Quantum ESPRESSO calculations at the LDA level supplied the densities of states near the Fermi level of the 10 crystals that contain tellurium collected here. The atomic positions and cell shapes were taken from PBE+D3(BJ) relaxations done beforehand. No calculation is behind the mean atomic mass. The formula of each crystal determines it.

| crystal | structure | DOS within 0.2 eV of the Fermi level (states/eV per atom) | mean atomic mass (u) |
|---|---|---|---|
| TaWTe4 | Cm | 0.52 | 145.9 |
| Ga2Au2TeSe3 | P3m1 | 0.37 | 112.2 |
| ReMoTe4 | P-6m2 | 0.66 | 132.1 |
| Pt2TeSe3 | P3m1 | 0.31 | 125.8 |
| TaWTe2Se2 | P-6m2 | 0.83 | 129.7 |
| TaWTe3Se | P3m1 | 0.67 | 137.8 |
| Ga3InTe4 | P3m1 | 0.03 | 104.3 |
| TiWTeSe3 | P3m1 | 0.32 | 99.4 |
| GaSbTeSe2 | R3m | 0.18 | 95.4 |
| NiPdTe4 | P2/m | 0.49 | 112.6 |

A higher mean atomic mass generally goes with a higher density of states near the Fermi level here, although individual crystals may not follow it. TaWTe4 and TaWTe2Se2 do not fit the pattern. The mean atomic mass of TaWTe4, 145.9 u, is higher than that of TaWTe2Se2, 129.7 u, but its density of states near the Fermi level is lower: 0.52 states/eV per atom versus 0.83 states/eV per atom. The highest density of states near the Fermi level in the table belongs to TaWTe2Se2, at 0.83 states/eV per atom, and the lowest density of states near the Fermi level to Ga3InTe4, at 0.03 states/eV per atom.